### Computed electron affinity and band gap for films that contain oxygen

Calculated electron affinity and band gap (method LDA, code SIESTA) are tabulated for 7 films that contain oxygen. Structure relaxation was done separately, with HSE06, before these calculations.

```
crystal,crystal structure,film,electron affinity (eV),band gap (eV)
HfO2(101),P4_2/nmc,5.8 Å,2.85,3.996
CuScO2(11-20),R-3m,4.8 Å,2.31,2.094
Ga2O3(010),Pbcn,7.5 Å,5.87,0.950
ZnGeO3(10-11),R-3,12.4 Å,5.31,1.795
CaAl2O4(010),P2_1/m,5.7 Å,1.69,3.999
TaGaO4(001),P2/c,9.9 Å,4.31,2.755
SrCa4O5(010),C2/m,3.4 Å,0.64,2.956
```

Crystals with a larger electron affinity tend to have a smaller band gap. The trend does not hold for HfO2(101) compared with CuScO2(11-20). With an electron affinity of 2.85 eV against 2.31 eV, HfO2(101) still has the larger band gap, 3.996 eV against 2.094 eV. Ga2O3(010) marks the upper end of the electron affinity range with 5.87 eV, and SrCa4O5(010) the lower end with 0.64 eV.